### Computed values of maximum atomic spin moment, distance to the site's neighbours and change in volume per atom: point defects in crystals that contain nickel

Calculations with PBEsol in VASP 6.6.1 gave the maximum atomic spin moment, distance to the site's neighbours and change in volume per atom shown here for 9 point defects in crystals that contain nickel.

| crystal | crystal structure | defect | max. spin moment of an atom (μB) | mean distance to neighbours (Å) | change in volume (%) |
|---|---|---|---|---|---|
| Co2Ni3Pd | P3m1 | 16.7% Zn, −3% biaxial strain in the (0001) plane | 1.7 | 2.542 | 0.92 |
| FeNi3 | P4/mmm | 12.5% Ga, +2.4% biaxial strain in the (001) plane | 2.8 | 2.512 | 0.14 |
| CsNiCl3 | P6_3/mmc | 16.7% Cu | 1.4 | 2.424 | 0.51 |
| Fe2CoNi2 | I4mm | 10% Al | 2.4 | 2.517 | 0.51 |
| NiPd | WC type | Au-doped, cell of 36 atoms | 0.8 | 2.704 | 1.39 |
| Fe3CoNi2 | P4/mmm | 25% Zn | 2.5 | 2.531 | 1.54 |
| Co2NiCu2 | P3m1 | 25% Li | 1.6 | 2.533 | 0.88 |
| MnNi6Pd | P4/mmm | 4.17% Zn | 3.1 | 2.514 | 0.72 |
| Fe2Co3Ni3 | P-4m2 | 8.33% Li | 2.7 | 2.479 | 0.18 |

- A larger change in volume per atom mostly goes with a larger distance to the site's neighbours in this set.
- The tendency does not hold in every case. Compare CsNiCl3 with 16.7% Cu and FeNi3 with 12.5% Ga: the former has the larger change in volume per atom (0.51 % against 0.14 %), but its distance to the site's neighbours is smaller (2.424 Å against 2.512 Å).
- The largest change in volume per atom in the table belongs to Fe3CoNi2 with 25% Zn (1.54 %), the smallest change in volume per atom to FeNi3 with 12.5% Ga (0.14 %).